# Calculated volume per atom and band gap for crystals that contain lithium

Calculated volume per atom and band gap for 9 crystals that contain lithium. Method PBE, program VASP.

```
crystal	structure	volume per atom (Å³)	band gap (eV)
LiBr	rock salt	20.9	4.9
Li2VZnO4	P-6m2	10.4	0.0
NaLiNbSbS6	R3	25.5	0.6
Li6LaYAs4	P2/m	18.4	0.3
SrLi4TeC	R3m	18.1	0.0
Li2PtH4	I4/mmm	9.5	1.9
LiGdHg2	Heusler	23.2	0.0
LiNbO3	R3m	12.7	2.8
RbLiNb2O6	R3	16.6	4.0
```

In this set, band gap does not follow volume per atom in any clear way. Of all entries, NaLiNbSbS6 has the largest volume per atom and Li2PtH4 the smallest (25.5 Å³ and 9.5 Å³).